None of the numbers in this table were measured. They are the densities of 18 crystals that contain indium, computed with PET-MAD-S 1.6 in UPET. The mean atomic mass in the table is not a result of the calculations. It follows directly from the chemical formula.

<table>
<tr><th>crystal</th><th>structure</th><th>density (g/cm³)</th><th>mean atomic mass (u)</th></tr>
<tr><td>Al7InP4N4</td><td>Cm</td><td>3.3</td><td>30</td></tr>
<tr><td>ScAl2InO6</td><td>P2_1/c</td><td>4.7</td><td>31</td></tr>
<tr><td>KInP2S7</td><td>C2</td><td>2.6</td><td>40</td></tr>
<tr><td>Sc2In2P3F3</td><td>C2</td><td>3.8</td><td>47</td></tr>
<tr><td>LiIn</td><td>CsCl type</td><td>5.3</td><td>61</td></tr>
<tr><td>InAsS2</td><td>P-6m2</td><td>4.7</td><td>63</td></tr>
<tr><td>InF</td><td>rock salt</td><td>5.4</td><td>67</td></tr>
<tr><td>InP</td><td>R-3m</td><td>4.7</td><td>73</td></tr>
<tr><td>Ga2In2As3P</td><td>R3m</td><td>5.2</td><td>78</td></tr>
<tr><td>AlGaIn2As4</td><td>P3m1</td><td>5.1</td><td>78</td></tr>
<tr><td>Al2InSb2As</td><td>P3m1</td><td>4.7</td><td>81</td></tr>
<tr><td>GaIn2As3</td><td>P6_3mc</td><td>5.5</td><td>87</td></tr>
<tr><td>InCo2Sb</td><td>P2_1</td><td>9.6</td><td>89</td></tr>
<tr><td>Ga3InSb2As2</td><td>R3m</td><td>5.5</td><td>90</td></tr>
<tr><td>Y2GaIn2As</td><td>Amm2</td><td>6.6</td><td>92</td></tr>
<tr><td>AlGaIn4Sb4As2</td><td>Cm</td><td>5.4</td><td>99</td></tr>
<tr><td>ZnGaInTe4</td><td>I-4</td><td>5.6</td><td>109</td></tr>
<tr><td>GaInBiSb</td><td>P3m1</td><td>6.4</td><td>129</td></tr>
</table>

As a rule of thumb, the mean atomic mass follows the density here. A crystal whose density is higher mostly has a mean atomic mass that is higher. Compare LiIn and Al2InSb2As: the density is higher for LiIn (5.3 g/cm³, against 4.7 g/cm³), while the mean atomic mass is lower (61 u, against 81 u). Heavier atoms would normally point to a higher density, but Al2InSb2As is less dense than LiIn all the same. Its atoms simply take up more space, 28.95 Å³ each rather than 19.12 Å³. The density ranges from 2.6 g/cm³ for KInP2S7 up to 9.6 g/cm³ for InCo2Sb.